## Crystals of space group P4/mmm: calculated density of states near the Fermi level, volume per atom and Fermi velocity

I ran PBE calculations in VASP for 9 crystals of space group P4/mmm and collected their density of states near the Fermi level, volume per atom and Fermi velocity in the table below.

```
crystal  DOS within 0.2 eV of the Fermi level (states/eV per atom)  volume per atom (Å³)  mean Fermi velocity (×10⁵ m/s)
CoAgO2                                                        0.93                11.472                           2.498
ZnGa2                                                         0.33                18.209                          11.423
InCuPt2                                                       0.27                15.867                           5.751
MgIn                                                          0.41                23.577                          12.555
Ti2ZnNi                                                       1.30                14.604                           1.934
ZrNbCN                                                        0.37                11.797                           7.684
AlIn                                                          0.43                22.119                          14.565
ZnCdPt2                                                       0.24                16.074                          10.218
AgHgO                                                         0.40                18.839                           5.267
```

- Crystals with a higher Fermi velocity tend to have a larger volume per atom as well, though not in every case.
- One exception is ZrNbCN: its Fermi velocity is higher than that of AgHgO (7.684 ×10⁵ m/s against 5.267 ×10⁵ m/s), yet its volume per atom is smaller (11.797 Å³ against 18.839 Å³).
- Averaged over the 3 crystals that contain indium, the volume per atom is 20.521 Å³, against 15.166 Å³ for the rest.